Consider 10 crystals that contain potassium. For each of them, density, volume per atom, band gap and effective electron mass were calculated with PBEsol, using GPAW, and the results are collected in the table.

| crystal | density (g/cm³) | volume per atom (Å³) | band gap (eV) | electron mass (mₑ) |
|---|---|---|---|---|
| K2SnBr6 (Fm-3m) | 3.86 | 32.3 | 1.0 | 0.281 |
| K2SnSe3 (P-1) | 3.68 | 32.6 | 1.6 | 0.332 |
| Cs5KTe2H2 (I4/mmm) | 4.26 | 37.4 | 1.9 | 0.408 |
| K5LiSe3 (P-62m) | 2.36 | 34.4 | 1.4 | 0.287 |
| K4MgNi3F12 (Im-3m) | 3.80 | 12.8 | 0.4 | 1.506 |
| K6BrCl5 (Cmmm) | 2.56 | 26.5 | 4.4 | 0.376 |
| K4ZnSb2 (C222_1) | 2.93 | 37.7 | 1.0 | 0.194 |
| RbKGeF6 (P3m1) | 3.81 | 15.1 | 6.0 | 0.646 |
| RbKCd2F6 (P4/mmm) | 4.54 | 17.0 | 2.9 | 0.434 |
| KHf2BiO6 (Amm2) | 8.25 | 14.1 | 3.5 | 1.063 |

Reading down the column, K4ZnSb2 has the largest volume per atom, 37.7 Å³, and K4MgNi3F12 the smallest, 12.8 Å³. Volume per atom and effective electron mass tend to move in opposite directions here, a larger volume per atom mostly coming with a smaller effective electron mass. Against the tendency, Cs5KTe2H2 combines a larger volume per atom than K2SnBr6 (37.4 Å³ against 32.3 Å³) with an effective electron mass that is larger (0.408 mₑ against 0.281 mₑ). Among the crystals, 3 contain fluorine. Their mean volume per atom is 15.0 Å³, while that of the others is 30.7 Å³.

With PBEsol, calculated band gaps usually come out smaller than the measured values.